The table below lists the Fermi velocity, lattice parameter a and density of 12 crystals with the rock-salt structure, all calculated with rev-vdW-DF2 in VASP.

| crystal | mean Fermi velocity (×10⁵ m/s) | a (Å) | density (g/cm³) |
|---|---|---|---|
| SiC | 4.903 | 4.0566 | 3.99 |
| HS | 8.589 | 4.2558 | 2.85 |
| GeC | 7.037 | 4.3750 | 6.71 |
| HfN | 10.728 | 4.5154 | 13.89 |
| TaB | 6.208 | 4.5859 | 13.21 |
| SnC | 6.879 | 4.7868 | 7.92 |
| CuS | 7.526 | 4.8663 | 5.51 |
| MnS | 5.467 | 5.0195 | 4.57 |
| TaSi | 6.455 | 5.1349 | 10.26 |
| CuTe | 9.130 | 5.4663 | 7.77 |
| GaTe | 11.089 | 5.8841 | 6.43 |
| HgCl | 5.833 | 5.9338 | 7.50 |

Looking down the density column, the largest value belongs to HfN (13.89 g/cm³) and the smallest to HS (2.85 g/cm³). Knowing the density of a crystal here tells you little about its lattice parameter a. SiC 3.99 g/cm³, GeC 6.71 g/cm³, SnC 7.92 g/cm³: along this series, where one element moves down its group, the density rises at every step. The 3 crystals that contain sulfur have a mean density of 4.31 g/cm³. The others average 8.63 g/cm³.